# Results for crystals of space group P-6m2: Young's modulus and mean nearest-neighbour distance

Listed below are 11 crystals of space group P-6m2 together with their Young's modulus and mean nearest-neighbour distance, as calculated with PBEsol using GPAW.

```
crystal     Young's modulus (GPa)  mean nearest-neighbour distance (Å)
CsSr2AsI2                      32                                 3.35
Tl3IBr2                        16                                 3.30
BaLiBi                         48                                 3.10
NaSn2AsBr2                     36                                 2.93
NbRuGe                        246                                 2.58
Mg2PCl                         49                                 2.58
NiPtRu2                       285                                 2.56
LiScS2                         49                                 2.50
Ge3Sn                          90                                 2.50
La2LuScO6                     160                                 2.17
LuY2ScO6                      179                                 2.13
```

The largest mean nearest-neighbour distance in the table belongs to CsSr2AsI2 (3.35 Å), the smallest to LuY2ScO6 (2.13 Å). The table shows a tendency for the Young's modulus to be lower in crystals whose mean nearest-neighbour distance is larger. One counterexample is NbRuGe, whose mean nearest-neighbour distance of 2.58 Å is larger than that of LiScS2 (2.50 Å). Its Young's modulus of 246 GPa is nevertheless higher than the 49 GPa found for LiScS2. The Young's modulus of Mg2PCl is 49 GPa and that of NiPtRu2 is 285 GPa, a clear difference, even though their mean nearest-neighbour distance is nearly equal at 2.58 Å and 2.56 Å.